For 6 crystals that contain manganese, the maximum atomic spin moment and Fermi velocity were calculated with PBEsol, using GPAW, and are collected in the table that follows. The structures on which these results rest had been relaxed with LDA beforehand. The column of mean atomic masses is derived from the formulas and not from the calculations.

| crystal | structure | max. spin moment of an atom (μB) | mean Fermi velocity (×10⁵ m/s) | mean atomic mass (u) |
|---|---|---|---|---|
| MnCoNi2 | C2/m | 0.8 | 2.25 | 57.81 |
| MnZnTe2 | R3m | 4.0 | 2.26 | 93.88 |
| MnFe | CsCl type | 1.5 | 3.21 | 55.39 |
| MnSiSb2 | P3m1 | 3.3 | 4.23 | 81.64 |
| MnZnTe2 | P-4m2 | 4.1 | 2.60 | 93.88 |
| MnFe2Si | Heusler | 2.3 | 1.34 | 48.68 |

Of the crystals in the table, MnZnTe2 (P-4m2) has the largest maximum atomic spin moment, at 4.1 μB, and MnCoNi2 the smallest, at 0.8 μB. On the whole, crystals with a larger maximum atomic spin moment also have a higher mean atomic mass. Consider, as a counterexample, MnFe2Si and MnCoNi2. The maximum atomic spin moment is 2.3 μB for MnFe2Si and 0.8 μB for MnCoNi2, whereas the mean atomic mass is 48.68 u and 57.81 u, so the mean atomic mass of MnFe2Si is lower despite its larger maximum atomic spin moment.